You'll find 14 crystals of two elements listed below together with their elastic constant C11 and transverse speed of sound, each calculated with r2SCAN using the unnamed plane-wave code.

| crystal | structure | C11 (GPa) | transverse speed of sound (km/s) |
|---|---|---|---|
| Ba3P | P6_3/mcm | 17.44 | 1.22 |
| Cu2Se | Pn-3m | 59.43 | 0.33 |
| PdPb | NiAs type | 108.53 | 1.41 |
| Lu5Sn3 | P6_3/mcm | 159.27 | 2.31 |
| Ti3Zn | Cu3Au type | 179.77 | 3.22 |
| RuSn2 | I4/mcm | 232.73 | 2.68 |
| TaAs2 | I4/mmm | 268.79 | 2.81 |
| FeSn | CsCl type | 283.73 | 2.17 |
| Ni7Pd | Fm-3m | 283.75 | 3.18 |
| CuIr | P4/mmm | 384.90 | 2.16 |
| V3Ni | Pm-3n | 403.89 | 3.85 |
| Mo3Ge | Pm-3n | 462.18 | 3.60 |
| Mo2N | P-31m | 474.49 | 3.68 |
| TaO | Pm-3m | 605.80 | 3.69 |

- The table suggests that the elastic constant C11 tends to be higher in crystals whose transverse speed of sound is higher, at least as a rule.
- The trend breaks down for Ti3Zn and CuIr. Although Ti3Zn has the higher transverse speed of sound of the two (3.22 km/s and 2.16 km/s), its elastic constant C11 is lower than that of CuIr (179.77 GPa and 384.90 GPa).
- V3Ni has the highest transverse speed of sound in the table, at 3.85 km/s, and Cu2Se the lowest, at 0.33 km/s.